This table contains mean nearest-neighbour distance, density and density of states near the Fermi level of 8 crystals that contain aluminium. The values come from PBE calculations run in GPAW. Known tendency of PBE: slightly large volumes, hence slightly low densities.

<table>
<tr><th>crystal</th><th>mean nearest-neighbour distance (Å)</th><th>density (g/cm³)</th><th>DOS within 0.2 eV of the Fermi level (states/eV per atom)</th></tr>
<tr><td>Al3Cu3Rh2 (P-6m2)</td><td>2.463</td><td>6.7</td><td>0.44</td></tr>
<tr><td>AlPtW6 (Pm-3)</td><td>2.557</td><td>17.4</td><td>0.43</td></tr>
<tr><td>Ba2NbAlSe6 (P4/mmm)</td><td>2.741</td><td>5.4</td><td>0.31</td></tr>
<tr><td>AlNiPtIr (R3m)</td><td>2.488</td><td>14.0</td><td>0.99</td></tr>
<tr><td>YAlNi (P-62m)</td><td>2.696</td><td>5.3</td><td>0.77</td></tr>
<tr><td>V2AlC (P6_3/mmc)</td><td>2.203</td><td>4.8</td><td>0.58</td></tr>
<tr><td>AlAg6Sb (Pmm2)</td><td>2.898</td><td>8.9</td><td>0.28</td></tr>
<tr><td>ZnAlIn (P4mm)</td><td>2.722</td><td>5.5</td><td>0.37</td></tr>
</table>

Mean nearest-neighbour distance and density of states near the Fermi level tend to move in opposite directions here. Crystals with a larger mean nearest-neighbour distance mostly show a lower density of states near the Fermi level. The tendency does not hold for AlNiPtIr compared with V2AlC. With mean nearest-neighbour distance values of 2.488 Å and 2.203 Å, their densities of states near the Fermi level are 0.99 states/eV per atom and 0.58 states/eV per atom, so the density of states near the Fermi level of AlNiPtIr is higher. A second exception is YAlNi against Al3Cu3Rh2: the mean nearest-neighbour distance of YAlNi is larger (2.696 Å against 2.463 Å), yet its density of states near the Fermi level is higher (0.77 states/eV per atom against 0.44 states/eV per atom). AlNiPtIr has the highest density of states near the Fermi level, at 0.99 states/eV per atom. AlAg6Sb has the lowest, at 0.28 states/eV per atom. The mean nearest-neighbour distance of YAlNi (2.696 Å) is close to that of ZnAlIn (2.722 Å), while their densities of states near the Fermi level are 0.77 states/eV per atom and 0.37 states/eV per atom.